Formation energy, volume per atom and density of crystals of space group I4/mmm

For 13 crystals of space group I4/mmm, formation energy, volume per atom and density were calculated with PBE using SIESTA 5.4.2. The results are given below. Mean atomic mass is listed for reference. It is determined by the formula and not by the calculations.

\begin{tabular}{lrrrr}
\hline
crystal & formation energy (eV/atom) & volume per atom (Å³) & density (g/cm³) & mean atomic mass (u) \\
\hline
Si2Sb2O & -0.313 & 27.73 & 3.780 & 63.14 \\
Li3AuBr4 & -1.220 & 22.86 & 4.880 & 67.18 \\
YAg2 & -0.331 & 21.32 & 7.911 & 101.55 \\
CuAuSn & -0.051 & 18.73 & 11.206 & 126.41 \\
TaW6 & -0.060 & 16.47 & 18.488 & 183.43 \\
MgPd3 & -0.491 & 15.65 & 9.113 & 85.89 \\
Ti3Ru2 & -0.645 & 15.11 & 7.600 & 69.15 \\
ZrCo2Si6 & -0.397 & 15.01 & 4.641 & 41.96 \\
Y2Ga3N5 & -0.806 & 12.32 & 6.162 & 45.70 \\
NiCu2 & 0.030 & 11.51 & 8.935 & 61.93 \\
Zr2AlN3 & -1.612 & 11.24 & 6.191 & 41.91 \\
YNi2B2C & -0.555 & 10.93 & 6.076 & 39.99 \\
Cu2PdH2 & 0.035 & 9.06 & 8.632 & 47.11 \\
\hline
\end{tabular}

The largest volume per atom in the table belongs to Si2Sb2O (27.73 Å³), the smallest to Cu2PdH2 (9.06 Å³). On the whole, mean atomic mass follows volume per atom. Entries with a larger volume per atom mostly show a higher mean atomic mass. Si2Sb2O and TaW6 deviate from this tendency. Si2Sb2O has the larger volume per atom of the two (27.73 Å³ against 16.47 Å³), yet its mean atomic mass is lower than that of TaW6 (63.14 u against 183.43 u).